## Crystals that contain phosphorus and their mean nearest-neighbour distance, formation energy and density

The table holds calculated mean nearest-neighbour distance, formation energy and density. It covers 9 crystals that contain phosphorus. The calculations used PBE in VASP. The mean atomic mass is taken directly from the formula.

| crystal | mean nearest-neighbour distance (Å) | formation energy (eV/atom) | density (g/cm³) | mean atomic mass (u) |
|---|---|---|---|---|
| Al5Ga3As7P (Cm) | 2.46 | -0.44 | 4.01 | 56 |
| GeSn2P4 (P2_1/m) | 2.45 | 0.24 | 3.66 | 62 |
| In2SbP (Pmm2) | 2.70 | -0.13 | 5.08 | 96 |
| Ta3NbP4 (P3m1) | 2.42 | -0.13 | 8.09 | 95 |
| Be3AlBi2P (P-6m2) | 2.39 | 0.26 | 5.93 | 72 |
| Na2InCuP2 (P-4m2) | 2.73 | -0.27 | 3.91 | 48 |
| In4SbP2N (Pmm2) | 2.49 | 0.04 | 5.32 | 82 |
| Li3PO4 (Pnma) | 1.70 | -2.44 | 2.38 | 14 |
| Bi3SbPClO4 (Cm) | 2.34 | -0.94 | 7.62 | 88 |

Of all entries, Ta3NbP4 has the highest density: 8.09 g/cm³. At the other end is Li3PO4, with 2.38 g/cm³. There is a positive tendency. Where the density is higher, the mean atomic mass is mostly higher too. Compare Be3AlBi2P and In2SbP. The density of Be3AlBi2P is higher: 5.93 g/cm³ against 5.08 g/cm³. But its mean atomic mass is lower: 72 u against 96 u. For In2SbP the mean atomic mass is higher than for Be3AlBi2P. The density of In2SbP is nonetheless lower. This follows from the volumes per atom, 31.245 Å³ for In2SbP and 20.109 Å³ for Be3AlBi2P. Not every crystal here has been made. Calculations of this kind cannot tell which ones can be.